We calculate the Drude plasma energy and density of 7 crystals that contain molybdenum with PBE, using VASP, and collect the results in the table below.

```
crystal	structure	Drude plasma energy (eV)	density (g/cm³)
TiMo	Imma	5.171	7.43
TaMnMoP3	R3	3.325	8.20
MoC	WC type	4.156	8.60
HfMo2Si2	I4/mmm	5.364	8.62
TaMo2	I4/mmm	6.878	12.50
WMo2	I4/mmm	7.871	13.06
WMo	CsCl type	7.357	14.54
```

The density is highest for WMo, at 14.54 g/cm³, and lowest for TiMo, at 7.43 g/cm³. In general, a higher Drude plasma energy goes with a higher density in this table. TiMo does not fit this tendency: its Drude plasma energy is higher than that of TaMnMoP3 (5.171 eV against 3.325 eV), yet its density is lower, 7.43 g/cm³ against 8.20 g/cm³. Volumes from PBE tend to come out a little too large, which makes the densities a little too low.